## Reading a table of longitudinal speed of sound, elastic constant C12 and volume per atom for crystals that contain gallium

We calculated the longitudinal speed of sound, elastic constant C12 and volume per atom of 8 crystals that contain gallium with PBEsol, running the calculations in Quantum ESPRESSO. The table gathers the results.

```
crystal     structure  longitudinal speed of sound (km/s)  C12 (GPa)  volume per atom (Å³)
GaCuO2       P6_3/mmc                               6.346      89.38                  10.9
AlGaInP3         P3m1                               5.906      49.11                  21.9
AlGa2As2N       I-4m2                               5.548      45.54                  18.4
ScGaNi2       Heusler                               5.525     127.42                  13.2
GaP         rock salt                               5.311      55.76                  16.4
YGa2           P6/mmm                               5.062      55.46                  20.2
GaTlAsP           R3m                               4.048      39.53                  24.8
AlGaIn2Sb4      P-42m                               3.816      35.20                  31.6
```

As a rough rule, crystals with a larger volume per atom tend to have a lower elastic constant C12. Not every pair follows this rule. AlGaInP3 has a larger volume per atom than AlGa2As2N (21.9 Å³ against 18.4 Å³), yet its elastic constant C12 is higher: 49.11 GPa against 45.54 GPa. A mean volume per atom of 24.0 Å³ for the 3 crystals that contain aluminium stands against 17.1 Å³ for all the others. Start by finding the ends of the range. AlGaIn2Sb4 has the largest volume per atom in the table, 31.6 Å³, and GaCuO2 has the smallest volume per atom, 10.9 Å³.